## Calculated minimum optical phonon frequency and maximum zone-centre phonon frequency without LO shift of crystals that contain tellurium

This table holds calculated minimum optical phonon frequency and maximum zone-centre phonon frequency without LO shift for 8 crystals that contain tellurium. The calculations were done in SevenNet 0.13.0 at the SevenNet-l3i5 level. Unlike the other columns, the mean atomic mass is taken from the formula, not from the calculations.

```
crystal            min. optical phonon at Γ (cm⁻¹)  mean atomic mass (u)  max. phonon at Γ, no LO shift (cm⁻¹)
Ca2FeTeO6 (Fm-3m)                             −233                  36.0                                 734.8
SnTeO5 (Amm2)                                   37                  46.6                                 848.7
Al2TeSeS (Cc)                                   41                  58.5                                 426.6
Mg2TeSe (R3m)                                   51                  63.8                                 276.6
Mg2HgTe2Se (P3m1)                               26                  97.2                                 266.8
CdGe2Te3 (P-3m1)                               −58                 106.7                                 152.7
MgPb4Te2Se3 (Cm)                              −110                 134.5                                 199.6
Ta4AlTe8 (F-43m)                                44                 136.3                                 278.2
```

In most cases, the crystals with a higher maximum zone-centre phonon frequency without LO shift are those with a lower mean atomic mass. One exception is Ta4AlTe8. Its maximum zone-centre phonon frequency without LO shift is higher than that of Mg2HgTe2Se (278.2 cm⁻¹ against 266.8 cm⁻¹), and still its mean atomic mass, at 136.3 u, is higher than that of Mg2HgTe2Se, at 97.2 u. Averaged over the 3 crystals that contain magnesium, the maximum zone-centre phonon frequency without LO shift is 247.7 cm⁻¹. The remaining crystals give a mean of 488.2 cm⁻¹.

In the phonon table, a negative frequency stands for an imaginary one. An imaginary frequency means that the structure is not stable in this form.